# Minimum direct gap, mean nearest-neighbour distance and surface energy of films that contain sulfur

Below are 10 films that contain sulfur. For each, the table gives minimum direct gap, mean nearest-neighbour distance and surface energy as calculated with PBEsol in VASP 6.6.1.

```
crystal	crystal structure	film	minimum direct gap (eV)	mean nearest-neighbour distance (Å)	surface energy (J/m²)
Cd2SeS(10-10)	P6_3mc	11.0 Å	0.867	2.51	0.42
As2Te2S(010)	Cm	3.9 Å	1.268	2.44	0.13
SrS(110)	rock salt	8.5 Å	2.304	2.86	0.87
Mg2SeS(010)	Pmmn	21.3 Å	2.131	2.60	0.44
La2SO2(11-20)	P-3m1	8.0 Å	2.671	2.40	0.96
Mg3HgTe2S2(11-20)	P3m1	10.8 Å	1.536	2.52	0.26
MgZn3S4(100)	Pmn2_1	5.7 Å	2.878	2.28	0.53
GeSnS2(010)	Cm	5.8 Å	0.570	2.43	0.42
Pb3TeSeS(110)	I4mm	9.3 Å	0.674	2.88	0.24
Mg3Hg2SeS4(11-20)	R3m	8.2 Å	1.567	2.44	0.40
```

Minimum direct gap and surface energy tend to rise together. Where the minimum direct gap is larger, the surface energy is mostly higher. Compare As2Te2S(010) with GeSnS2(010). As2Te2S(010) has the larger minimum direct gap (1.268 eV against 0.570 eV), but its surface energy is lower (0.13 J/m² against 0.42 J/m²). Mg3HgTe2S2(11-20) and Cd2SeS(10-10) also break the trend. Mg3HgTe2S2(11-20) has the larger minimum direct gap (1.536 eV against 0.867 eV), but its surface energy of 0.26 J/m² is lower than the 0.42 J/m² of Cd2SeS(10-10). The minimum direct gap of MgZn3S4(100) is 2.878 eV, the largest here. The minimum direct gap of GeSnS2(010) is 0.570 eV, the smallest here.